# Crystals of three elements: minimum direct gaps

For 17 crystals of three elements I computed the minimum direct gaps using HSE06 as implemented in PySCF. The values are collected below. The crystal structures were relaxed beforehand with PBE, not with the method used here. The column with mean atomic mass is taken from the formula, not from any calculation.

| crystal | structure | minimum direct gap (eV) | mean atomic mass (u) |
|---|---|---|---|
| ZrSiO4 | F-43m | 6.468 | 30.6 |
| LaYO3 | P3m1 | 5.890 | 55.2 |
| BaTiO3 | Amm2 | 4.329 | 46.6 |
| CsCdCl3 | cubic perovskite | 3.151 | 70.3 |
| ScGaN2 | P3m1 | 3.122 | 35.7 |
| Rb2PdCl4 | P4/mmm | 3.112 | 59.9 |
| GeSeS | Cc | 2.906 | 61.2 |
| ZrSiO4 | Cmmm | 2.808 | 30.6 |
| CsCu3S2 | P-3m1 | 2.723 | 64.6 |
| TiGeO4 | Cmmm | 2.591 | 30.7 |
| AlInP2 | P-4m2 | 2.382 | 50.9 |
| ScAlN2 | P4/mmm | 1.845 | 25.0 |
| LiCuS | P6_3/mmc | 1.761 | 34.2 |
| Pb2TeSe | P3m1 | 1.500 | 155.2 |
| RbCuTe | P4/nmm | 1.177 | 92.2 |
| ZnSnP2 | P-4m2 | 1.159 | 61.5 |
| Si6GeSn | R3m | 0.839 | 45.0 |

The minimum direct gap ranges from 0.839 eV for Si6GeSn to 6.468 eV for ZrSiO4 (F-43m). Knowing the minimum direct gap of a crystal in this table tells me little about its mean atomic mass. For the 5 entries that contain oxygen, the mean minimum direct gap comes to 4.417 eV, compared with 2.140 eV for all others.